For this exercise I calculated the mean nearest-neighbour distance, net spin moment per atom and density of 13 crystals of space group Cmcm with PBEsol, running the unnamed code, and collected the results in the table below. Only the mean atomic mass is not a calculated result here. The formula determines it.

<table>
<tr><th>crystal</th><th>mean nearest-neighbour distance (Å)</th><th>mean atomic mass (u)</th><th>net moment per atom (μB)</th><th>density (g/cm³)</th></tr>
<tr><td>FeSO4</td><td>1.5756</td><td>25.3</td><td>0.67</td><td>3.78</td></tr>
<tr><td>LiVFeO4</td><td>1.7874</td><td>25.4</td><td>0.57</td><td>4.02</td></tr>
<tr><td>Ti3O5</td><td>1.9219</td><td>27.9</td><td>0.20</td><td>4.09</td></tr>
<tr><td>MnSeO4</td><td>1.7290</td><td>33.0</td><td>0.83</td><td>4.21</td></tr>
<tr><td>CsCuBrCl2</td><td>2.6654</td><td>69.5</td><td>0.20</td><td>4.28</td></tr>
<tr><td>FeSeO4</td><td>1.7843</td><td>33.1</td><td>0.35</td><td>5.07</td></tr>
<tr><td>SrYCoO4</td><td>2.0154</td><td>42.8</td><td>0.12</td><td>6.08</td></tr>
<tr><td>VSe</td><td>2.5505</td><td>65.0</td><td>0.00</td><td>6.46</td></tr>
<tr><td>MnPbO2</td><td>1.9852</td><td>73.5</td><td>0.76</td><td>7.10</td></tr>
<tr><td>VTe</td><td>2.7534</td><td>89.3</td><td>0.00</td><td>7.18</td></tr>
<tr><td>FeNiSi</td><td>2.3452</td><td>47.5</td><td>0.60</td><td>7.39</td></tr>
<tr><td>FeCo6Pt</td><td>2.4670</td><td>75.6</td><td>1.59</td><td>11.20</td></tr>
<tr><td>FePd6Pt</td><td>2.6968</td><td>111.2</td><td>0.64</td><td>12.86</td></tr>
</table>

I see a tendency for mean atomic mass and mean nearest-neighbour distance to go up together, with some exceptions. Not every pair fits. The mean nearest-neighbour distance of MnSeO4 is smaller than that of LiVFeO4 (1.7290 Å against 1.7874 Å), although the mean atomic mass of MnSeO4 is higher (33.0 u against 25.4 u).

I also find an exception in FeSeO4 and Ti3O5. With a higher mean atomic mass than Ti3O5 (33.1 u versus 27.9 u), FeSeO4 still has a smaller mean nearest-neighbour distance, 1.7843 Å versus 1.9219 Å. The largest mean nearest-neighbour distance in the table belongs to VTe (2.7534 Å), the smallest to FeSO4 (1.5756 Å).